**Crystals that contain selenium, calculated degree of spin polarisation near the Fermi level and maximum atomic spin moment**

The table below lists degree of spin polarisation near the Fermi level and maximum atomic spin moment for 11 crystals that contain selenium, calculated with PBE in SIESTA 5.4.2. Crystal structures were relaxed beforehand with PBE+D3(BJ).

| crystal | structure | degree of spin polarisation (%) | max. spin moment of an atom (μB) |
|---|---|---|---|
| VAgP2Se6 | C2 | 99.7 | 2.15 |
| HfVSe3S | Pm | 74.9 | 1.24 |
| VSnSe4 | P-3m1 | 70.3 | 1.40 |
| ZrVSe2S2 | P-3m1 | 64.6 | 1.31 |
| VSnSe3S | Pm | 55.5 | 1.01 |
| VSnSe4 | P2/m | 53.2 | 1.17 |
| VPd2Te4Se2 | P3m1 | 48.8 | 1.73 |
| TiVSe3S | Pm | 48.8 | 0.99 |
| VInSe4 | P2/m | 35.8 | 0.83 |
| NbVSe2S2 | P3m1 | 16.6 | 0.91 |
| ReMoSe2S2 | P-6m2 | 3.1 | 0.20 |

Degree of spin polarisation near the Fermi level is highest for VAgP2Se6 (99.7 %) and lowest for ReMoSe2S2 (3.1 %). Degree of spin polarisation near the Fermi level generally follows maximum atomic spin moment: crystals whose maximum atomic spin moment is larger mostly have a higher degree of spin polarisation near the Fermi level. The tendency does not hold for VPd2Te4Se2 and HfVSe3S. With maximum atomic spin moment values of 1.73 μB and 1.24 μB, the degree of spin polarisation near the Fermi level of VPd2Te4Se2 is lower: 48.8 % against 74.9 %.